## Results for crystals that contain indium: density, maximum zone-centre phonon frequency without LO shift and volume per atom

The table lists the density, maximum zone-centre phonon frequency without LO shift and volume per atom of 9 crystals that contain indium, calculated with SevenNet-0 in SevenNet 0.13.0. Mean atomic masses are taken from the chemical formula, not calculated.

```
crystal             mean atomic mass (u)  density (g/cm³)  max. phonon at Γ, no LO shift (cm⁻¹)  volume per atom (Å³)
HfIn2GeO7 (Cm)                     53.89             6.16                                 909.1                14.518
AlGa3In2N6 (P3m1)                  45.82             5.88                                 707.7                12.935
In2BAs2P (I-4m2)                   70.21             5.28                                 659.5                22.077
ScAlInN3 (P3m1)                    38.13             5.71                                 605.8                11.082
YScInN3 (Imm2)                     48.45             6.11                                 515.1                13.164
InAuS (Cmme)                      114.62             6.30                                 335.2                30.230
In5As2P3 (I-4m2)                   81.69             4.93                                 300.9                27.486
AlIn3Au2Sb6 (C222)                124.66             6.17                                 273.6                33.568
In2TeS (R-3m)                      97.32             5.93                                 113.4                27.270
```

A higher maximum zone-centre phonon frequency without LO shift mostly goes with a lower mean atomic mass. HfIn2GeO7 has a higher maximum zone-centre phonon frequency without LO shift than ScAlInN3, 909.1 cm⁻¹ against 605.8 cm⁻¹, but a higher mean atomic mass, 53.89 u against 38.13 u. This runs against the trend. HfIn2GeO7 marks the upper end of the maximum zone-centre phonon frequency without LO shift range with 909.1 cm⁻¹, and In2TeS the lower end with 113.4 cm⁻¹.